Results for crystals that contain germanium: density and volume per atom

We report the density and volume per atom of 12 crystals that contain germanium. All values were computed with PET-OMat-S in UPET.

| crystal | density (g/cm³) | volume per atom (Å³) |
|---|---|---|
| WSi2GeO8 (Pmmm) | 6.318 | 9.650 |
| Mg3ZnSi2Ge2N8 (P1) | 4.126 | 11.363 |
| Ni5Pt3Si2Ge2 (P3m1) | 11.128 | 13.431 |
| CoPt5Si2Ge (Amm2) | 14.611 | 14.688 |
| SiGe3O8 (C2) | 3.333 | 15.526 |
| NbMnGe2 (P2_1) | 7.655 | 15.896 |
| ZrHfSi3Ge (C2) | 6.976 | 16.924 |
| ThCu2Ge2 (I4/mmm) | 9.426 | 17.770 |
| ZnCu2GeS4 (I-4) | 4.287 | 19.044 |
| Si3Ge3SnC (Amm2) | 4.665 | 19.262 |
| ZrGeTe (P4/nmm) | 7.351 | 21.947 |
| GeSn2C (Pmn2_1) | 6.003 | 22.272 |

The volume per atom and the density show no clear relation in this table. Density is the mean atomic mass divided by the volume per atom. With mass in u and volume in Å³, multiplying by 1.6605 gives g/cm³. CoPt5Si2Ge has the highest density in the table, at 14.611 g/cm³. SiGe3O8 has the lowest, at 3.333 g/cm³.